## Crystals of space group P4/mmm: calculated elastic constant C33 and formation energy

Here we have 11 crystals of space group P4/mmm, and for each of them the elastic constant C33 and formation energy as calculated with MACE-MPA-0. The calculations were run in MACE 0.3.16.

| crystal | C33 (GPa) | formation energy (eV/atom) |
|---|---|---|
| Zr2CO | 488 | -1.7720 |
| CoRu2W | 399 | -0.0171 |
| Ni8CN | 373 | 0.1050 |
| AlCu9Pt2 | 163 | -0.1538 |
| NbCrCN | 460 | -0.4492 |
| Ce2AlRuO6 | 340 | -2.6626 |
| NaLaRu2O6 | 268 | -1.7950 |
| Zn3Ni2Cu | 154 | -0.1941 |
| GaCuO2 | 292 | -0.9537 |
| K2BrCl | 44 | -1.8953 |
| NiCu | 200 | 0.0455 |

Between the elastic constant C33 and the formation energy there is no clear relation in this table. The 4 crystals that contain oxygen have a mean formation energy of -1.7958 eV/atom, the others one of -0.3656 eV/atom.